**Films that contain selenium: minimum direct gap, electron affinity and ionisation energy**

The table below lists the minimum direct gap, electron affinity and ionisation energy of 9 films that contain selenium. All values were calculated with LDA in VASP. For the relaxation of the crystal structures, which was done before these calculations, r2SCAN had been used.

| crystal | crystal structure | film | minimum direct gap (eV) | electron affinity (eV) | ionisation energy (eV) |
|---|---|---|---|---|---|
| InCuSe2(110) | I-42d | 8.2 Å | 0.6 | 4.655 | 5.278 |
| CdHgTeSe(11-20) | P3m1 | 9.1 Å | 0.9 | 4.722 | 5.651 |
| Ge2TeSe(010) | Cm | 8.1 Å | 1.0 | 4.361 | 5.141 |
| ZnCd2Te2Se(010) | Imm2 | 6.6 Å | 1.0 | 4.374 | 5.383 |
| MgCdSe2(11-20) | R-3m | 3.9 Å | 1.2 | 4.402 | 5.584 |
| Zn2CdSe3(11-20) | P3m1 | 6.1 Å | 1.6 | 4.291 | 5.902 |
| ThSeO(100) | P4/nmm | 8.0 Å | 1.7 | 3.185 | 4.888 |
| InAgSe2(110) | I-42d | 4.3 Å | 1.9 | 4.311 | 6.105 |
| LiGaSe2(110) | I-42d | 10.4 Å | 2.2 | 3.964 | 6.182 |

In general, the minimum direct gap tends to be smaller where the electron affinity is larger. This is a tendency, not a strict rule. Not all crystals follow the trend, as MgCdSe2(11-20) and Ge2TeSe(010) show. The electron affinity is larger for MgCdSe2(11-20) (4.402 eV versus 4.361 eV), but the minimum direct gap of MgCdSe2(11-20), 1.2 eV, is larger than that of Ge2TeSe(010), 1.0 eV. Ge2TeSe(010) and InAgSe2(110) have nearly the same electron affinity, 4.361 eV and 4.311 eV, but clearly different values of minimum direct gap: 1.0 eV for Ge2TeSe(010) and 1.9 eV for InAgSe2(110). For LiGaSe2(110), the minimum direct gap is largest in the table, at 2.2 eV. For InCuSe2(110), it is smallest, at 0.6 eV.